Calculations with LDA in SIESTA provide the volume per atom and band gap of 9 crystals of space group P1, which are given in the table below. The mean atomic mass is included for reference. It is derived from the formula, not from the calculations.

| crystal | volume per atom (Å³) | band gap (eV) | mean atomic mass (u) |
|---|---|---|---|
| Ta3Nb3P4N2 | 13.7 | 0.00 | 81.1 |
| Y2ScAl5N8 | 10.2 | 1.08 | 29.4 |
| V2SbAsO8 | 11.2 | 1.12 | 35.5 |
| YScAl2N4 | 10.5 | 0.81 | 30.5 |
| TaNbMo2As8 | 17.1 | 0.00 | 88.8 |
| Ta3Nb3P2N4 | 12.2 | 0.00 | 78.3 |
| AlGa3Pb2O8 | 14.3 | 3.34 | 55.6 |
| Nb4AsP3 | 15.8 | 0.00 | 67.4 |
| GaIn2Se3 | 26.7 | 0.29 | 89.4 |

As the volume per atom increases, the mean atomic mass mostly increases too. Compare AlGa3Pb2O8 with Ta3Nb3P2N4. The volume per atom is larger for AlGa3Pb2O8 (14.3 Å³, against 12.2 Å³), while the mean atomic mass of AlGa3Pb2O8 is lower (55.6 u, against 78.3 u). The volume per atom is largest for GaIn2Se3, at 26.7 Å³, and smallest for Y2ScAl5N8, at 10.2 Å³. Of the crystals in the table, 4 contain nitrogen. Their mean volume per atom is 11.6 Å³, and that of the others 17.0 Å³.